# Table of minimum direct gap and bulk modulus: crystals that contain indium

Below are minimum direct gap and bulk modulus of 13 crystals that contain indium, all computed with vdW-DF-cx in SIESTA.

| crystal | structure | minimum direct gap (eV) | bulk modulus (GPa) |
|---|---|---|---|
| GaInTe2 | P-6m2 | 0.3 | 29.75 |
| GaInSe2 | R3m | 0.3 | 30.21 |
| Ga3InTe2Se2 | P3m1 | 0.3 | 26.41 |
| In2CdTe4 | I-4 | 0.7 | 26.99 |
| In2CdSe4 | I-4 | 0.8 | 35.68 |
| Sc2AlInN4 | P4/mmm | 0.8 | 191.73 |
| GaInS2 | R3m | 0.9 | 32.27 |
| GaInS2 | P6_3mc | 1.0 | 34.10 |
| GaInS2 | P-6m2 | 1.0 | 35.34 |
| Sc2GaInSe6 | R3 | 1.1 | 68.48 |
| Sc2GaInS6 | R3 | 1.7 | 83.62 |
| ScInN2 | R-3m | 2.3 | 189.39 |
| InB3N4 | P-43m | 3.4 | 267.98 |

By and large, the crystals with the larger minimum direct gap are also those with the higher bulk modulus. GaInS2 (P6_3mc) and Sc2AlInN4 break the pattern. The minimum direct gap of GaInS2 (P6_3mc) is larger (1.0 eV against 0.8 eV), but its bulk modulus is lower (34.10 GPa against 191.73 GPa).

Another exception: In2CdTe4 has a larger minimum direct gap than GaInSe2 (0.7 eV against 0.3 eV) and still a lower bulk modulus (26.99 GPa against 30.21 GPa). Averaged over the 3 crystals that contain nitrogen, the bulk modulus is 216.37 GPa. Over the remaining crystals it is 40.29 GPa. Bulk modulus ranges from 26.41 GPa for Ga3InTe2Se2 to 267.98 GPa for InB3N4.